## Point defects in crystals that contain zirconium, with calculated maximum gap near the Fermi level, outward shift of the neighbours, defect formation energy and maximum shift of a host atom

The data cover 10 point defects in crystals that contain zirconium. Their maximum gap near the Fermi level, outward shift of the neighbours, defect formation energy and maximum shift of a host atom were computed in VASP at the rev-vdW-DF2 level.

| crystal | crystal structure | defect | max. gap near the Fermi level (eV) | mean outward shift of neighbours (Å) | defect formation energy (eV) | max. shift of a host atom (Å) |
|---|---|---|---|---|---|---|
| ZrHfS4 | P-3m1 | Zr vacancy, cell of 23 atoms | 1.138 | 0.3 | 7.3 | 1.311 |
| ZrTiSeS3 | P3m1 | Zr vacancy, cell of 23 atoms | 0.272 | 0.0 | 6.7 | 0.907 |
| Zr2HfSe3S3 | P3m1 | Zr vacancy (site 1 of 2), cell of 35 atoms | 0.438 | 0.2 | 6.4 | 1.074 |
| ZrHf3Se5S3 | Cm | Hf vacancy (site 2 of 3), cell of 23 atoms | 0.475 | 0.2 | 6.3 | 1.248 |
| ZrHfSe4 | P-3m1 | Zr vacancy, +1.5% biaxial strain in the (0001) plane, cell of 23 atoms | 0.648 | 0.0 | 5.9 | 0.836 |
| ZrSnSeS3 | P3m1 | S-on-Sn antisite, cell of 24 atoms | 0.311 | 0.0 | 2.7 | 0.296 |
| ZrHfSn2Se4S4 | P3m1 | Se vacancy (site 3 of 4), cell of 35 atoms | 0.212 | 0.0 | 1.1 | 0.590 |
| Zr2Se3S | Cm | Se-on-S antisite, cell of 36 atoms | 0.258 | 0.0 | 0.5 | 0.031 |
| Zr2HfS6 | P-3m1 | Hf-on-Zr antisite, cell of 36 atoms | 0.765 | 0.0 | -0.1 | 0.020 |
| ZrSeS | C2/m | S-on-Se antisite, cell of 36 atoms | 0.511 | 0.0 | -0.5 | 0.035 |

The Zr vacancy in ZrHfS4 has the largest maximum shift of a host atom, with 1.311 Å. The Hf-on-Zr antisite in Zr2HfS6 has the smallest, with 0.020 Å. In most cases, the crystal with the larger maximum shift of a host atom also has the higher defect formation energy. Some pairs break this pattern.

The Hf vacancy in ZrHf3Se5S3 and the Zr vacancy in ZrTiSeS3 form an exception. The maximum shift of a host atom of the Hf vacancy in ZrHf3Se5S3 is 1.248 Å, against 0.907 Å for the Zr vacancy in ZrTiSeS3. The defect formation energy of the Hf vacancy in ZrHf3Se5S3 is 6.3 eV, which is lower than the 6.7 eV of the Zr vacancy in ZrTiSeS3. Among the crystals, 6 contain hafnium. Their mean maximum shift of a host atom is 0.847 Å, against 0.317 Å for the rest.